### Defect formation energy and maximum shift of a host atom computed for point defects in crystals that contain gallium

The table below lists the defect formation energy and maximum shift of a host atom of 9 point defects in crystals that contain gallium, calculated with LDA in GPAW.

```
crystal      crystal structure                                                defect  defect formation energy (eV)  max. shift of a host atom (Å)
Al2GaAs3                  P3m1  As vacancy (next to 3 Al and 1 Ga), cell of 23 atoms                         3.664                           0.64
Al2GaN3                  P-3m1                      N interstitial, cell of 25 atoms                         4.771                           0.58
AlGaInAs3                 Pmm2            In vacancy (site 1 of 2), cell of 23 atoms                         3.320                           0.37
GaCuSe2                  I-42d                     Cu interstitial, cell of 33 atoms                         2.007                           0.23
AlGa3In2Sb6               P3m1     Al-on-In antisite (site 1 of 2), cell of 36 atoms                        −0.224                           0.12
YTi2Ga4                 I4/mmm                      H interstitial, cell of 29 atoms                        −0.577                           0.11
Hf3Ti2Ga3             P6_3/mcm                   Ti-on-Ga antisite, cell of 32 atoms                         1.609                           0.10
GaIn3As4                 P-43m                   Ga-on-As antisite, cell of 32 atoms                         1.836                           0.06
Ga2AsP                    Cmm2      As-on-P antisite (site 2 of 2), cell of 32 atoms                         0.153                           0.06
```

The mean maximum shift of a host atom is 0.43 Å over the 4 crystals that contain aluminium and 0.11 Å over the rest. A larger maximum shift of a host atom mostly goes with a higher defect formation energy in this table. An exception: the Al-on-In antisite in AlGa3In2Sb6 has a larger maximum shift of a host atom than the Ga-on-As antisite in GaIn3As4 (0.12 Å and 0.06 Å), but the defect formation energy of the Al-on-In antisite in AlGa3In2Sb6, −0.224 eV, is lower than that of the Ga-on-As antisite in GaIn3As4, 1.836 eV. A further exception is the H interstitial in YTi2Ga4. Its maximum shift of a host atom is larger than that of the As-on-P antisite in Ga2AsP (0.11 Å against 0.06 Å), yet its defect formation energy is lower (−0.577 eV against 0.153 eV).

All defects are taken as neutral. Their energies are given for exchange of atoms with the pure elements.